We calculated the maximum atomic spin moment and mean nearest-neighbour distance of 11 crystals that contain gold with PBEsol as implemented in VASP, and the values are collected in the table.

```
crystal            max. spin moment of an atom (μB)  mean nearest-neighbour distance (Å)
Gd2AuBi4 (P-4m2)                                6.7                                 3.02
Mn2Au (Fmmm)                                    3.1                                 2.57
NdAuSO (P4/nmm)                                 2.8                                 2.49
FeCo2Ni4Au (Pmm2)                               2.7                                 2.47
VAu4 (C2/m)                                     1.9                                 2.80
VAu2 (Immm)                                     1.5                                 2.75
CoAuAs (P-62m)                                  0.9                                 2.50
InCoAu (P6_3/mmc)                               0.7                                 2.63
VAuSeO (Pmm2)                                   0.7                                 2.14
In3Ni4Au (P-6m2)                                0.6                                 2.56
AuIr (WC type)                                  0.3                                 2.76
```

The maximum atomic spin moment was largest for Gd2AuBi4 (6.7 μB) and smallest for AuIr (0.3 μB). The mean nearest-neighbour distance and the maximum atomic spin moment did not show any consistent trend with respect to each other in this set.